Table of mean nearest-neighbour distance, effective electron mass and band gap for sheets that contain chlorine

Here is a table of 7 sheets that contain chlorine with their mean nearest-neighbour distance, effective electron mass and band gap, all calculated with LDA in SIESTA.

```
crystal,form,mean nearest-neighbour distance (Å),electron mass (mₑ),band gap (eV)
ZnSiCl6,single layer,2.2522,1.964,3.64
Zn3Si2PbCl18,single layer,2.3167,1.327,1.25
Zn3SiPb2Cl18,single layer,2.3826,1.135,1.30
ZrNCl,single layer,2.3129,0.591,1.86
PbClF,single layer,2.6546,0.557,3.28
AgBiCl2O,single layer,2.4088,0.376,0.52
BiTeCl,2 layers,2.9491,0.186,1.13
```

Of all the entries, ZnSiCl6 comes out with the largest effective electron mass (1.964 mₑ) and BiTeCl with the smallest (0.186 mₑ). The mean nearest-neighbour distance and the effective electron mass broadly run in opposite directions here. A larger mean nearest-neighbour distance usually means a smaller effective electron mass, though not in every case. The trend does not hold everywhere. Zn3Si2PbCl18 has a larger mean nearest-neighbour distance than ZrNCl (2.3167 Å vs. 2.3129 Å), and still its effective electron mass (1.327 mₑ) is larger than that of ZrNCl (0.591 mₑ). The 3 crystals that contain zinc have a mean effective electron mass of 1.475 mₑ, while the rest average 0.427 mₑ. Compare Zn3SiPb2Cl18 with AgBiCl2O: the mean nearest-neighbour distance is 2.3826 Å versus 2.4088 Å, nearly equal, but the effective electron mass is 1.135 mₑ versus 0.376 mₑ.